For 8 crystals of space group R32, the densities of states near the Fermi level were calculated with LDA. The calculations were run in Quantum ESPRESSO, and the results are collected in the table. All structures had been relaxed beforehand, with r2SCAN. The mean atomic mass is not a calculated result but follows from the formula.

| crystal | DOS within 0.2 eV of the Fermi level (states/eV per atom) | mean atomic mass (u) |
|---|---|---|
| TaV2N3 | 0.132 | 54.1 |
| Ag5Sn | 0.276 | 109.7 |
| Cu5Sn | 0.283 | 72.7 |
| Au5Sn | 0.287 | 183.9 |
| Ni3S2 | 0.397 | 48.0 |
| TaW2N3 | 0.463 | 98.4 |
| TaMo2N3 | 0.513 | 69.1 |
| Nb3Ga2W3 | 1.015 | 121.2 |

The mean atomic mass cannot be told from the density of states near the Fermi level here, since no clear relation between the two is found. For Nb3Ga2W3, a density of states near the Fermi level of 1.015 states/eV per atom is calculated, which is the highest in the table. The lowest density of states near the Fermi level is that of TaV2N3, 0.132 states/eV per atom. The density of states near the Fermi level does not follow a single direction down the group (Cu5Sn 0.283 states/eV per atom, Ag5Sn 0.276 states/eV per atom, Au5Sn 0.287 states/eV per atom).